Below are 11 crystals of space group P3m1 that contain nitrogen with their density of states near the Fermi level and volume per atom. All values come from r2SCAN calculations run in GPAW 26.7.0.

| crystal | DOS within 0.2 eV of the Fermi level (states/eV per atom) | volume per atom (Å³) |
|---|---|---|
| ZrTiVN3 | 0.498 | 10.081 |
| VRuCN | 0.497 | 9.332 |
| TaCrWN3 | 0.427 | 10.088 |
| TiTaNbN3 | 0.416 | 10.306 |
| HfTiNbN3 | 0.369 | 10.659 |
| Nb2Mo2CN3 | 0.365 | 10.590 |
| NbMoCN | 0.325 | 10.430 |
| ZrHfAlN3 | 0.157 | 10.797 |
| In2PN | 0.100 | 20.337 |
| In3AsPN | 0.099 | 22.879 |
| AlGaAsN | 0.081 | 16.251 |

In3AsPN has the largest volume per atom, at 22.879 Å³. VRuCN has the smallest, at 9.332 Å³. Crystals with a larger volume per atom mostly have a lower density of states near the Fermi level. HfTiNbN3 goes against this tendency. Its volume per atom is larger than that of NbMoCN (10.659 Å³ against 10.430 Å³), yet its density of states near the Fermi level is higher (0.369 states/eV per atom against 0.325 states/eV per atom). HfTiNbN3 and ZrHfAlN3 have nearly the same volume per atom (10.659 Å³ and 10.797 Å³) but clearly different densities of states near the Fermi level (0.369 states/eV per atom and 0.157 states/eV per atom).